### Net spin moment per atom and mean nearest-neighbour distance: calculated values for crystals that contain platinum

For 16 crystals that contain platinum, the net spin moment per atom and mean nearest-neighbour distance were calculated with PBEsol in the unnamed code. The results are listed in the table below.

| crystal | structure | net moment per atom (μB) | mean nearest-neighbour distance (Å) |
|---|---|---|---|
| MnPt3 | Cu3Au type | 1.0 | 2.74 |
| FeCoPt6 | P4mm | 0.0 | 2.70 |
| Mn3AlPt4 | Im-3m | 1.6 | 2.66 |
| MnFe4Pt5 | P2/m | 1.7 | 2.64 |
| FeCoPt2 | P4/mmm | 1.4 | 2.64 |
| NiPt4 | R-3m | 0.3 | 2.63 |
| CoCuPt2 | Pmmm | 0.7 | 2.62 |
| CoPt | WC type | 1.1 | 2.61 |
| V2Pd3PtGe2 | Pm | 0.3 | 2.59 |
| Fe12PdPt3 | I4/mmm | 2.0 | 2.59 |
| Co3Pt | Cmmm | 1.4 | 2.55 |
| Mn3Pt | Cu3Au type | 0.5 | 2.54 |
| Fe3CoNi5Pt3 | Pmmm | 1.2 | 2.51 |
| Fe2Ni5Pt | P4/mmm | 1.2 | 2.48 |
| Fe5Co2Ni2Pt | P4mm | 1.8 | 2.46 |
| Mn2PtRuP2 | Pmn2_1 | 1.0 | 2.32 |

Knowing the net spin moment per atom of a crystal in this table does not allow a useful estimate of its mean nearest-neighbour distance. The mean nearest-neighbour distance is largest for MnPt3 (2.74 Å) and smallest for Mn2PtRuP2 (2.32 Å).